### Calculated minimum direct gap and ionisation energy of sheets that contain iodine

These are my PBE0@PBE results from GPAW for 8 sheets that contain iodine, listing the minimum direct gap and ionisation energy of each. All geometries had been relaxed with PBE+D3(BJ) before I ran these calculations.

```
crystal,form,minimum direct gap (eV),ionisation energy (eV)
NaGeI3,2 layers,4.2,6.836
PbI2,2 layers,3.9,7.089
LiIO4,3 layers,4.8,10.376
TeI,single layer,2.2,6.245
MgCdI4,single layer,4.2,7.292
BiI3,3 layers,3.8,7.197
YIO,single layer,5.9,7.246
IO3,single layer,4.2,9.620
```

As a rough trend, the entries with a higher ionisation energy also have a larger minimum direct gap. It doesn't hold for every pair. For BiI3 I get an ionisation energy of 7.197 eV and a minimum direct gap of 3.8 eV, for NaGeI3 an ionisation energy of 6.836 eV and a minimum direct gap of 4.2 eV, so BiI3 has the higher ionisation energy but its minimum direct gap is smaller.

Of all the entries, LiIO4 comes out with the highest ionisation energy (10.376 eV), while the lowest ionisation energy belongs to TeI (6.245 eV). The ionisation energy of BiI3 (7.197 eV) is very close to that of YIO (7.246 eV). Their minimum direct gap is not: I get 3.8 eV and 5.9 eV.